**Calculated change in volume per atom and distance to the site's neighbours of point defects in crystals that contain gallium**

For each of 7 point defects in crystals that contain gallium, the table shows the change in volume per atom and distance to the site's neighbours. These are calculated values (r2SCAN, VASP).

| crystal | crystal structure | defect | change in volume (%) | mean distance to neighbours (Å) |
|---|---|---|---|---|
| Ga3InSb4 | P-43m | Sn-doped, cell of 32 atoms | 2.37 | 2.87 |
| GaAu | Pnma | 12.5% Si | -0.40 | 2.71 |
| GaIn3P4 | P-43m | Pb-doped, cell of 32 atoms | 2.98 | 2.71 |
| Al5GaSbAs3P2 | Cm | 10% Zn | -0.69 | 2.50 |
| ScZnGaO4 | R3m | P-doped, cell of 28 atoms | 4.63 | 2.46 |
| Al2GaAs3 | P3m1 | Ge-doped, cell of 24 atoms | 0.31 | 2.46 |
| AlGa2In3P6 | P3m1 | Si-doped, cell of 36 atoms | -0.24 | 2.32 |

Knowing the change in volume per atom of a crystal in this table says little about its distance to the site's neighbours.